Calculated formation energy and mean nearest-neighbour distance of crystals that contain sulfur

This page gives calculated formation energy and mean nearest-neighbour distance for 8 crystals that contain sulfur. The calculations were done in the unnamed plane-wave code at the HSE06 level. Not every crystal in this list is necessarily one that can be made, since calculations of this kind don't show that, and some exist only on paper.

| crystal | structure | formation energy (eV/atom) | mean nearest-neighbour distance (Å) |
|---|---|---|---|
| Ba2MgS3 | P-3m1 | -1.94 | 2.959 |
| BaSrNi2S6 | P-3m1 | -0.98 | 2.451 |
| InCuSeS | P1 | -0.58 | 2.394 |
| AlAgHg2S4 | I-42m | -0.57 | 2.379 |
| ZnCu2SnSe2S2 | Fmm2 | -0.55 | 2.374 |
| ZnS | P3m1 | -0.97 | 2.349 |
| ZnAg2SiSe2S2 | C2 | -0.53 | 2.312 |
| GaCuS2 | R-3m | -0.52 | 2.224 |

There is a rough trend that the formation energy is lower where the mean nearest-neighbour distance is larger. AlAgHg2S4 and ZnS do not follow this. The mean nearest-neighbour distance of AlAgHg2S4 is larger (2.379 Å versus 2.349 Å), but its formation energy of -0.57 eV/atom is higher than the -0.97 eV/atom of ZnS. Crystals that contain copper (3 of them) have a mean formation energy of -0.55 eV/atom, compared with -1.00 eV/atom for the others.